The transverse speed of sound, mean nearest-neighbour distance, formation energy and shear modulus of 15 crystals that contain aluminium were computed with MACE-MPA-0. MACE 0.3.16 was used for all runs, and the table shows the results.

```
crystal      structure  transverse speed of sound (km/s)  mean nearest-neighbour distance (Å)  formation energy (eV/atom)  shear modulus (GPa)
LaYAl2O6            R3                               3.5                                 2.02                      -3.219                   66
YAl3O6            C2/m                               4.5                                 1.85                      -3.212                   76
AlRuBi2O6           R3                               2.1                                 2.04                      -1.608                   40
Y4AlN5            R-3m                               3.9                                 2.36                      -1.516                   86
TiAlN2            P3m1                               4.3                                 1.93                      -1.396                   70
AlN           P6_3/mmc                               6.0                                 1.90                      -1.343                  125
ScAlGaN3          Imm2                               4.6                                 2.08                      -1.017                  107
InAlN2           P-4m2                               3.7                                 1.98                      -0.653                   73
Al2CoRu           I4mm                               4.1                                 2.52                      -0.638                  118
ScAlGaIn3N6         Cm                               3.2                                 2.02                      -0.544                   57
AlIn2N3          I-4m2                               3.2                                 2.05                      -0.401                   61
AlGa2SbN2           Cm                               2.1                                 2.04                      -0.325                   20
MnAl2Re3          Amm2                               2.9                                 2.57                      -0.252                  110
TiAlAg            I4mm                               3.0                                 2.77                      -0.196                   54
Al3Cu           P4/mmm                               2.6                                 2.67                      -0.090                   27
```

The shear modulus and the transverse speed of sound tend to rise together. A higher shear modulus usually comes with a higher transverse speed of sound. An exception to the trend: MnAl2Re3 has a higher shear modulus than TiAlN2 (110 GPa against 70 GPa), but a lower transverse speed of sound (2.9 km/s against 4.3 km/s).

The calculations give no answer on whether all these crystals can be made. Some of them are only hypothetical.